For this exercise we take 8 crystals of space group P2_1/c and tabulate their maximum atomic spin moment, formation energy and volume per atom, values that were calculated with PBE using VASP. The mean atomic mass is fixed by the formula, so it is not among the calculated results.

```
crystal    max. spin moment of an atom (μB)  formation energy (eV/atom)  volume per atom (Å³)  mean atomic mass (u)
BaFeSi                                  1.8                      −0.134                 25.54                    74
MnZnP4                                  3.9                      −0.137                 20.47                    41
Cr2FeAs12                               2.2                      −0.054                 19.48                    71
HfCrFeSn2                               2.6                       0.041                 18.04                   105
CoAs2P2                                 0.0                      −0.148                 16.27                    54
Li3CuF6                                 1.1                      −2.331                 10.04                    20
VSiB3                                   0.0                      −0.178                  9.34                    22
FeB3C                                   0.0                       0.123                  7.27                    20
```

As a rule, though not without exceptions, a larger maximum atomic spin moment goes together with a larger volume per atom in this table. HfCrFeSn2 and BaFeSi go against this tendency. HfCrFeSn2 has the larger maximum atomic spin moment (2.6 μB against 1.8 μB), yet its volume per atom is smaller: 18.04 Å³ against 25.54 Å³.